**Calculated band gap and effective electron mass for crystals that contain gallium**

The following table gives the band gap and effective electron mass for 10 crystals that contain gallium. These values come from WC calculations carried out in SIESTA. The crystal structures had been relaxed with PBEsol before these calculations. The mean atomic mass follows from the formula alone and does not depend on the calculations.

| crystal | structure | band gap (eV) | electron mass (mₑ) | mean atomic mass (u) |
|---|---|---|---|---|
| Al2Ga3Sb3As2 | Imm2 | 0.327 | 0.036 | 77.8 |
| Ga5SbAs2P2 | Imm2 | 0.458 | 0.048 | 68.2 |
| Al2Ga2SbAs3 | Fmm2 | 0.673 | 0.131 | 67.5 |
| Ga2O3 | C2/m | 2.115 | 0.227 | 37.5 |
| GaAlN2 | P3m1 | 2.798 | 0.240 | 31.2 |
| LuScGa2O6 | Cm | 2.412 | 0.337 | 45.5 |
| AlGa4AsP4 | R3m | 1.278 | 0.376 | 50.5 |
| AlGaCu2O4 | P-3m1 | 1.389 | 0.522 | 36.0 |
| Sc3AlGaBN6 | Cm | 1.865 | 0.652 | 27.2 |
| SrLaGaO4 | I4mm | 3.295 | 0.699 | 51.5 |

Values of the effective electron mass lie between 0.036 mₑ, for Al2Ga3Sb3As2, and 0.699 mₑ, for SrLaGaO4. Where the band gap is larger, the effective electron mass is usually larger too.

Compared with AlGa4AsP4, Ga2O3 has a larger band gap (2.115 eV against 1.278 eV) but a smaller effective electron mass (0.227 mₑ against 0.376 mₑ), contrary to the trend. Averaged over the 3 crystals that contain antimony, the effective electron mass is 0.072 mₑ, against 0.436 mₑ for the other crystals.